# Effective electron mass, effective hole mass, minimum direct gap and density of crystals of space group P2/m

Below you'll find the effective electron mass, effective hole mass, minimum direct gap and density of 8 crystals of space group P2/m. Everything was calculated in VASP at the PBE level.

\begin{tabular}{lrrrr}
\hline
crystal & electron mass (mₑ) & hole mass (mₑ) & minimum direct gap (eV) & density (g/cm³) \\
\hline
BaSrAs4O12 & 0.46 & 3.0 & 3.238 & 4.86 \\
HfSi3O8 & 0.74 & 1.7 & 1.816 & 5.91 \\
HfSi2GeO8 & 0.56 & 1.6 & 1.909 & 6.28 \\
Si3GeO8 & 0.43 & 1.3 & 3.516 & 4.66 \\
Sc4Se3O3 & 0.51 & 1.0 & 0.394 & 4.01 \\
Sc5InN6 & 0.28 & 0.4 & 0.537 & 4.97 \\
Sc5Al3N8 & 0.23 & 0.3 & 0.482 & 4.11 \\
Si5Ge & 0.27 & 0.2 & 0.674 & 2.82 \\
\hline
\end{tabular}

There's a general trend here: the larger the effective hole mass, the higher the density, more or less. It doesn't hold for BaSrAs4O12 compared with HfSi2GeO8. Its effective hole mass is larger (3.0 mₑ against 1.6 mₑ), yet its density, at 4.86 g/cm³, is lower than that of HfSi2GeO8, at 6.28 g/cm³. Take the 5 crystals that contain oxygen: mean density 5.14 g/cm³. The others: mean density 3.97 g/cm³.